For 8 bismuth-doped crystals, we calculated the distance to the site's neighbours, change in volume per atom and substitution energy with PET-MAD-S 1.6 in UPET, and the results are listed in the table.

\begin{tabular}{lrrrrr}
\hline
crystal & crystal structure & defect & mean distance to neighbours (Å) & change in volume (\%) & substitution energy (eV) \\
\hline
NiSi2 & fluorite & Bi-doped, cell of 24 atoms & 2.511 & 6.67 & 3.49 \\
TiN & rock salt & Bi-doped, cell of 32 atoms & 2.288 & 4.43 & 8.94 \\
TiNb2MoN4 & P-6m2 & Bi-doped, cell of 32 atoms & 2.378 & 3.44 & 5.84 \\
SrNiCuAs2 & I-4m2 & Bi-doped, cell of 25 atoms & 2.703 & 3.21 & 0.91 \\
Mg3Zn2O5 & R-3m & Bi-doped, cell of 70 atoms & 2.311 & 2.65 & 3.88 \\
PtTeSe & P3m1 & Bi-doped, cell of 27 atoms & 2.766 & 1.59 & 0.13 \\
Si9Ge & I-4 & Bi-doped, cell of 40 atoms & 2.632 & 1.55 & 1.41 \\
Al2Ga4SbAs5 & Pm & Bi-doped, cell of 48 atoms & 2.651 & 0.38 & 0.69 \\
\hline
\end{tabular}

Here substitution energy and distance to the site's neighbours tend to go in opposite directions: where the substitution energy is higher, the distance to the site's neighbours is mostly smaller. The tendency does not hold everywhere. Take Bi-doped TiNb2MoN4 and Bi-doped Mg3Zn2O5: Bi-doped TiNb2MoN4 has the higher substitution energy, 5.84 eV against 3.88 eV, but its distance to the site's neighbours of 2.378 Å is larger than the 2.311 Å of Bi-doped Mg3Zn2O5. The highest substitution energy in the table belongs to Bi-doped TiN, at 8.94 eV, and the lowest to Bi-doped PtTeSe, at 0.13 eV. The defect energies assume neutral defects and atoms exchanged with the pure elements.